The following table contains calculated values of the ionisation energy and band gap for 12 films with (100) faces. The calculations were carried out in GPAW with WC. Relaxation of the crystal structures had been carried out with r2SCAN in advance.

| crystal | crystal structure | film | ionisation energy (eV) | band gap (eV) |
|---|---|---|---|---|
| TiO2(100) | rutile | 4.6 Å | 8.0 | 3.23 |
| ZnCd2SeS2(100) | I-4m2 | 8.1 Å | 5.7 | 1.47 |
| GaAlN2(100) | Pca2_1 | 13.6 Å | 5.7 | 2.25 |
| Ag2S3(100) | Fdd2 | 6.0 Å | 5.5 | 0.84 |
| Cd3TeSeS(100) | Imm2 | 8.7 Å | 5.4 | 1.14 |
| MgHg2Te3(100) | I-4m2 | 6.9 Å | 5.1 | 1.07 |
| Zn4TeSe2S(100) | I-42m | 11.4 Å | 4.7 | 0.73 |
| CdPb2S3(100) | Immm | 8.0 Å | 4.7 | 1.30 |
| Ga5Sb3As2(100) | Imm2 | 8.4 Å | 4.6 | 0.82 |
| Pb2SeS(100) | P4/nmm | 6.4 Å | 4.5 | 0.73 |
| Ga3In2Sb5(100) | Imm2 | 8.9 Å | 4.5 | 0.69 |
| RbO(100) | Immm | 6.2 Å | 2.0 | 0.83 |

The band gap ranges from 0.69 eV for Ga3In2Sb5(100) to 3.23 eV for TiO2(100). As a rule, the crystals with the higher ionisation energy are also those with the larger band gap. An exception is found in Ag2S3(100) and CdPb2S3(100): Ag2S3(100) has the higher ionisation energy of the two (5.5 eV against 4.7 eV), yet its band gap is smaller than that of CdPb2S3(100) (0.84 eV against 1.30 eV).